Below are 11 crystals of space group Pmm2 that contain oxygen. Their band gaps were computed at the PBE level with GPAW. Before these calculations, all structures had been relaxed with r2SCAN. The mean atomic mass is not a calculated result. It follows directly from the chemical formula.

| crystal | mean atomic mass (u) | band gap (eV) |
|---|---|---|
| Zr3HfO8 | 48.3 | 4.1 |
| KScHf2O6 | 53.7 | 3.7 |
| KScTi2O6 | 27.6 | 3.0 |
| ZrHf2TiO8 | 52.0 | 2.7 |
| Ba2HfTiO6 | 59.7 | 2.4 |
| Sr2HfTiO6 | 49.8 | 2.3 |
| ZrTi2Pb3O9 | 63.5 | 2.1 |
| Ta2O5 | 63.1 | 2.0 |
| TaNbO5 | 50.6 | 2.0 |
| NbPb2BiO6 | 81.2 | 1.5 |
| HfWO5 | 63.2 | 0.2 |

The largest band gap in the table belongs to Zr3HfO8, at 4.1 eV. The smallest belongs to HfWO5, at 0.2 eV. The band gap and the mean atomic mass are roughly opposed here. A larger band gap generally comes with a lower mean atomic mass. An exception to the trend: KScHf2O6 has a larger band gap than Sr2HfTiO6 (3.7 eV against 2.3 eV), but a higher mean atomic mass (53.7 u against 49.8 u). We find the same kind of exception for Ba2HfTiO6 and TaNbO5. Here Ba2HfTiO6 has the larger band gap, 2.4 eV compared with 2.0 eV. Its mean atomic mass should then follow the tendency. Instead, the mean atomic mass of Ba2HfTiO6 is higher, at 59.7 u compared with 50.6 u for TaNbO5.